# Lattice parameter a and effective electron mass for a set of crystals of space group I4/mmm

For 6 crystals of space group I4/mmm, we calculated the lattice parameter a and effective electron mass with r2SCAN+D3(BJ), using VASP. The results are collected in the table.

```
crystal      a (Å)  electron mass (mₑ)
HgI          4.939                 0.2
SnF4         4.072                 0.6
PbF4         4.289                 0.7
HgCl         4.442                 0.6
Na2La2BiCl5  6.194                 0.2
HgBr         4.640                 0.4
```

Look at the series HgCl 0.6 mₑ, HgBr 0.4 mₑ, HgI 0.2 mₑ. One element goes down its group from left to right, and the effective electron mass decreases every time. If you compare the effective electron mass and the lattice parameter a column, you will see that a larger effective electron mass mostly goes with a smaller lattice parameter a. PbF4 and SnF4 go against this tendency. The effective electron mass is 0.7 mₑ for PbF4 and 0.6 mₑ for SnF4, so it is larger for PbF4, but the lattice parameter a of PbF4 is larger: 4.289 Å compared with 4.072 Å.